### Density of states near the Fermi level and work function across films with (010) faces that contain silicon

For 11 films with (010) faces that contain silicon we have calculated the density of states near the Fermi level and work function with PBEsol, using VASP 6.6.1, and the results are collected in the following table.

```
crystal,crystal structure,film,DOS within 0.2 eV of the Fermi level (states/eV per atom),work function (eV)
MoSi2C3(010),Imm2,4.8 Å,0.15,5.4
ZrTiSi2(010),Pmn2_1,13.4 Å,0.56,2.7
WMoSi4(010),P2_1/m,6.8 Å,0.61,4.3
TiPdSi2(010),Pmc2_1,9.5 Å,0.55,4.7
NbWSi2Ge2(010),Cm,9.8 Å,0.51,4.6
CoNi2PtSi4(010),–,"12 Å, Pt at the surface",0.44,4.7
Zr3Ru2WSi3(010),Amm2,5.9 Å,0.94,4.0
Ti2Pt2Si3Ge(010),–,"11 Å, Ge at the surface",0.73,4.0
ZrSi(010),Cmcm,9.9 Å,0.92,3.3
CoPtSi2(010),Pmc2_1,17.7 Å,0.29,4.8
Sc2Pt3Si2(010),–,"9 Å, Sc at the surface",0.49,3.8
```

In most cases, a crystal with a larger work function has a lower density of states near the Fermi level, though this should be read as a tendency rather than a strict rule. Looking closely, Zr3Ru2WSi3(010) and ZrTiSi2(010) do not fit the pattern. The work function is 4.0 eV for Zr3Ru2WSi3(010) and 2.7 eV for ZrTiSi2(010), while the density of states near the Fermi level is 0.94 states/eV per atom for Zr3Ru2WSi3(010) and 0.56 states/eV per atom for ZrTiSi2(010), so the density of states near the Fermi level of Zr3Ru2WSi3(010) is higher. Another case of this kind is WMoSi4(010) set beside Sc2Pt3Si2(010): the work function of WMoSi4(010) is larger (4.3 eV versus 3.8 eV), whereas its density of states near the Fermi level is higher, 0.61 states/eV per atom against 0.49 states/eV per atom for Sc2Pt3Si2(010). Among the crystals, 3 contain zirconium. Their density of states near the Fermi level averages 0.81 states/eV per atom, and that of the others averages 0.47 states/eV per atom.